Crystals that contain phosphorus: transverse speed of sound, elastic constant C13, Young's modulus and elastic constant C33

Below are transverse speed of sound, elastic constant C13, Young's modulus and elastic constant C33 of 12 crystals that contain phosphorus. We calculated them with the unnamed plane-wave code at the r2SCAN level.

| crystal | transverse speed of sound (km/s) | C13 (GPa) | Young's modulus (GPa) | C33 (GPa) |
|---|---|---|---|---|
| K4CdP2 (R-3m) | 1.998 | 8.19 | 22 | 43 |
| In2AsP (P-4m2) | 2.475 | 49.26 | 81 | 90 |
| GaIn3As2P2 (R3m) | 2.619 | 35.31 | 88 | 130 |
| GaIn2P3 (P3m1) | 2.936 | 39.24 | 100 | 148 |
| Ta2NbP3 (P-3m1) | 3.136 | 142.08 | 237 | 255 |
| Ga2InP3 (P6_3mc) | 3.263 | 35.91 | 116 | 179 |
| Y3Sc2InP6 (P3m1) | 3.548 | 57.74 | 136 | 162 |
| Al3AsPN (P3m1) | 3.788 | 54.63 | 118 | 233 |
| TiTaMoP3 (P3m1) | 3.829 | 146.17 | 279 | 391 |
| GaAlP2 (P3m1) | 4.062 | 39.49 | 133 | 194 |
| CaMgTi2P4 (P4/mmm) | 4.158 | 39.68 | 142 | 221 |
| Al5GaP3N3 (P3m1) | 4.651 | 72.42 | 172 | 251 |

Of all entries, Al5GaP3N3 has the highest transverse speed of sound, 4.651 km/s. K4CdP2 has the lowest one, 1.998 km/s. The Young's modulus tends to follow the transverse speed of sound. Higher values of one mostly come with higher values of the other. Compare GaAlP2 (transverse speed of sound 4.062 km/s, Young's modulus 133 GPa) with Ta2NbP3 (transverse speed of sound 3.136 km/s, Young's modulus 237 GPa). Here the crystal with the higher transverse speed of sound has the lower Young's modulus. The mean transverse speed of sound is 4.167 km/s for the 3 crystals that contain aluminium. It is 3.107 km/s for all other entries.

These results say nothing about whether each crystal can actually be made. Some are known only from calculations.